**Crystals of space group R-3: bulk modulus, shear modulus and linear thermal expansion coefficient at 300 K**

PET-OMAD-S calculations in UPET 0.3.1 give the bulk modulus, shear modulus and linear thermal expansion coefficient at 300 K of the 16 crystals of space group R-3 listed here.

| crystal | bulk modulus (GPa) | shear modulus (GPa) | linear thermal expansion at 300 K (×10⁻⁶/K) |
|---|---|---|---|
| AlInF6 | 30.43 | 36.11 | 17.5 |
| ZnSiO3 | 200.95 | 69.87 | 8.2 |
| MgSiSe3 | 67.25 | 31.36 | 12.8 |
| MgGeS3 | 75.51 | 32.25 | 10.6 |
| Pd3PtAs8 | 124.11 | 61.13 | 9.2 |
| CdSnF6 | 14.75 | 14.71 | 43.4 |
| CaMgC2O6 | 92.98 | 44.52 | 8.6 |
| MgGeSe3 | 60.91 | 21.99 | 10.9 |
| GaInF6 | 24.43 | 28.38 | 25.2 |
| AlGaF6 | 35.68 | 50.78 | 22.8 |
| CdPdF6 | 28.31 | 16.18 | 11.5 |
| MgCdC2O6 | 106.38 | 47.88 | 9.6 |
| CdGeO3 | 163.31 | 52.84 | 8.2 |
| PdPt2Te6 | 73.03 | 30.60 | 16.8 |
| ZnGeO3 | 180.48 | 53.39 | 7.2 |
| MgPdF6 | 33.02 | 29.19 | 24.4 |

Bulk modulus and linear thermal expansion coefficient at 300 K tend to move in opposite directions, a higher bulk modulus mostly paired with a smaller linear thermal expansion coefficient at 300 K. One exception is AlGaF6. Its bulk modulus is higher than that of CdPdF6, 35.68 GPa against 28.31 GPa, but its linear thermal expansion coefficient at 300 K is larger, 22.8 ×10⁻⁶/K against 11.5 ×10⁻⁶/K. PdPt2Te6 and MgGeSe3 also run against the tendency, since the bulk modulus is higher for PdPt2Te6 (73.03 GPa against 60.91 GPa) but the linear thermal expansion coefficient at 300 K of PdPt2Te6 (16.8 ×10⁻⁶/K) is larger than that of MgGeSe3 (10.9 ×10⁻⁶/K). The mean linear thermal expansion coefficient at 300 K is 24.1 ×10⁻⁶/K among the 6 crystals that contain fluorine and 10.2 ×10⁻⁶/K among the rest. The largest linear thermal expansion coefficient at 300 K in the table belongs to CdSnF6, 43.4 ×10⁻⁶/K, the smallest to ZnGeO3, 7.2 ×10⁻⁶/K.